**Films with (11-20) faces, computed surface energy, mean nearest-neighbour distance and work function**

This entry records calculated surface energy, mean nearest-neighbour distance and work function for 10 films with (11-20) faces. All values were obtained with PBE as implemented in SIESTA 5.4.2.

| crystal | crystal structure | film | surface energy (J/m²) | mean nearest-neighbour distance (Å) | work function (eV) |
|---|---|---|---|---|---|
| CdNiSe2(11-20) | R3m | 4.1 Å | 0.327 | 2.3885 | 5.18 |
| Bi(11-20) | R-3m | 4.6 Å | 0.261 | 3.0987 | 3.89 |
| BaGaCu2(11-20) | R-3m | 8.7 Å | 0.913 | 2.6863 | 2.73 |
| Cd2SeS(11-20) | R-3m | 5.9 Å | 0.712 | 2.7370 | 4.79 |
| Na6SiTe(11-20) | P-6m2 | 13.3 Å | 0.311 | 3.0128 | 2.23 |
| AlAg(11-20) | WC type | 6.0 Å | 0.926 | 2.6999 | 3.90 |
| LiCuPb(11-20) | P6_3/mmc | 4.7 Å | 0.678 | 2.7250 | 3.75 |
| SrLa(11-20) | WC type | 5.8 Å | 0.735 | 3.7129 | 1.48 |
| CdCu2Sn(11-20) | P-6m2 | 8.4 Å | 0.877 | 2.5772 | 4.15 |
| PtTeSe(11-20) | P3m1 | 7.9 Å | 0.816 | 2.5727 | 4.95 |

Crystals with a larger work function tend to have a smaller mean nearest-neighbour distance. Comparing Cd2SeS(11-20) with BaGaCu2(11-20) gives a counterexample. The work function is larger for Cd2SeS(11-20) (4.79 eV against 2.73 eV), while the mean nearest-neighbour distance is larger (2.7370 Å against 2.6863 Å). SrLa(11-20) shows the largest mean nearest-neighbour distance, 3.7129 Å, whereas CdNiSe2(11-20) shows the smallest, 2.3885 Å.